## Minimum optical phonon frequency, band gap and mean nearest-neighbour distance of crystals that contain oxygen

This entry covers 8 crystals that contain oxygen. Their minimum optical phonon frequency, band gap and mean nearest-neighbour distance were calculated with PBE, using the unnamed plane-wave code.

| crystal | structure | min. optical phonon at Γ (cm⁻¹) | band gap (eV) | mean nearest-neighbour distance (Å) |
|---|---|---|---|---|
| Na2Sn2O5 | P4/mmm | −49.7 | 0.000 | 2.17 |
| Ba2TaAlO6 | Fm-3m | 130.5 | 3.640 | 2.16 |
| ScBiO3 | R3c | 72.2 | 3.120 | 2.11 |
| ZnPd3O4 | Pm-3n | −272.3 | 0.000 | 2.09 |
| TaNO | P2_1/c | 124.5 | 1.956 | 2.03 |
| ZnO | wurtzite | 90.8 | 0.744 | 2.00 |
| LaYNb2O8 | C2 | 96.6 | 3.808 | 1.97 |
| PbC3O8 | Cmmm | −615.7 | 0.000 | 1.57 |

The minimum optical phonon frequency and the band gap tend to rise together. Some crystals do not follow this. Ba2TaAlO6 and LaYNb2O8 do not fit the tendency. The minimum optical phonon frequency is 130.5 cm⁻¹ for Ba2TaAlO6 and 96.6 cm⁻¹ for LaYNb2O8. The band gap is 3.640 eV for Ba2TaAlO6 and 3.808 eV for LaYNb2O8, so the band gap of Ba2TaAlO6 is smaller.

Negative values in this table stand for imaginary phonon frequencies. An imaginary frequency means that the structure is not stable in this form.